### Computed transverse speed of sound, Young's modulus, formation energy and band gap: crystals that contain aluminium

The table lists transverse speed of sound, Young's modulus, formation energy and band gap for 10 crystals that contain aluminium, calculated with PBE in the unnamed code.

```
crystal,transverse speed of sound (km/s),Young's modulus (GPa),formation energy (eV/atom),band gap (eV)
AlGa2In3As3P3 (P31m),2.66,82,-0.2777,0.0
AlGa3SbAs2P (Cm),2.90,95,-0.3130,0.3
Al2Ga2SbAs3 (Pm),2.87,91,-0.3306,0.2
Al5InAs5P (Cm),3.17,96,-0.4594,1.5
Al2FeCo (Heusler),4.46,293,-0.4632,0.0
YAlIn2N4 (Cm),2.98,131,-0.5546,0.7
Sc4AlInN6 (C2/m),5.06,314,-1.3329,0.9
AlPO4 (I-4),3.32,51,-2.6314,5.7
YTiAl2O6 (Imm2),3.91,193,-2.9711,0.4
YAlO3 (Imma),4.33,250,-3.2739,4.4
```

The Young's modulus is highest for Sc4AlInN6, at 314 GPa, and lowest for AlPO4, at 51 GPa. Crystals with a higher transverse speed of sound mostly have a higher Young's modulus as well.

AlPO4 does not fit this trend. Its transverse speed of sound is higher than that of AlGa3SbAs2P (3.32 km/s against 2.90 km/s), yet its Young's modulus is lower (51 GPa against 95 GPa). Averaged over the 4 crystals that contain phosphorus, the Young's modulus is 81 GPa. The remaining crystals average 212 GPa.